Values of minimum direct gaps for 18 crystals of three elements follow. They were calculated with PBE in Quantum ESPRESSO 7.5. The structures used here were relaxed with PBEsol in advance. The mean atomic mass is not calculated but follows from the formula.

| crystal | mean atomic mass (u) | minimum direct gap (eV) |
|---|---|---|
| HfSiO4 (P4/nbm) | 45 | 4.3 |
| LaYO3 (P-3m1) | 55 | 4.0 |
| Cs5Br2Cl3 (Cmmm) | 93 | 4.9 |
| LiAlO2 (P4_12_12) | 16 | 4.8 |
| LaAlO3 (cubic perovskite) | 43 | 3.7 |
| YAl4N5 (R-3m) | 27 | 1.3 |
| KSnAs (P6_3mc) | 78 | 0.5 |
| In2CdO4 (spinel) | 58 | 1.1 |
| ZrNF (half-Heusler) | 41 | 3.8 |
| Sc5InN6 (P4/mmm) | 35 | 0.2 |
| ScGaO3 (R32) | 33 | 4.0 |
| Y5InN6 (P2/m) | 54 | 0.6 |
| ScBiO3 (R3m) | 60 | 3.4 |
| Y2Hf2O7 (Fd-3m) | 59 | 3.3 |
| ScInN2 (Cm) | 47 | 0.9 |
| CrCdO4 (I4_1/amd) | 38 | 2.2 |
| Li8GeO6 (P6_3cm) | 15 | 3.7 |
| Zr3HfO8 (I-42m) | 48 | 4.2 |

The largest minimum direct gap belongs to Cs5Br2Cl3, at 4.9 eV. The smallest minimum direct gap belongs to Sc5InN6, at 0.2 eV. Mean atomic mass and minimum direct gap show no clear relation in this table. The mean minimum direct gap is 0.7 eV among the 4 crystals that contain indium and 3.4 eV among the others. With mean atomic mass values of 58 u and 59 u, In2CdO4 and Y2Hf2O7 are close, yet their minimum direct gap differs clearly: 1.1 eV against 3.3 eV.